Calculated density, shear modulus and transverse speed of sound of crystals of three elements

Here we look at 10 crystals of three elements. For each one, GFN1-xTB calculations in tblite gave the density, shear modulus and transverse speed of sound shown in the table.

```
crystal           density (g/cm³)  shear modulus (GPa)  transverse speed of sound (km/s)
HfW3Se8 (P1)                9.289                24.00                              1.61
GeSnC12 (R3m)               5.309               180.19                              5.83
GaInAs2 (P-4m2)             5.512                18.95                              1.85
Si6GeSn5 (P31m)             4.390                24.46                              2.36
AlInP2 (P-4m2)              3.562                28.78                              2.86
Al5As2P3 (Cm)               2.926                34.60                              3.44
Cu2HgBr4 (I-42m)            5.415                 7.44                              1.17
GaInAs2 (P3m1)              5.505                17.04                              1.76
Al2GaAs3 (I-4m2)            4.298                28.41                              2.57
B5P4N (Cm)                  3.002               141.92                              6.88
```

As a rule, the higher the transverse speed of sound, the lower the density, though not without exceptions. AlInP2 and GeSnC12 break the rule: GeSnC12 has a higher transverse speed of sound (5.83 km/s against 2.86 km/s) and still a higher density (5.309 g/cm³ against 3.562 g/cm³). The density ranges from 2.926 g/cm³ for Al5As2P3 up to 9.289 g/cm³ for HfW3Se8. Averaged over the 3 crystals that contain phosphorus, the density is 3.163 g/cm³. The remaining crystals average 5.674 g/cm³.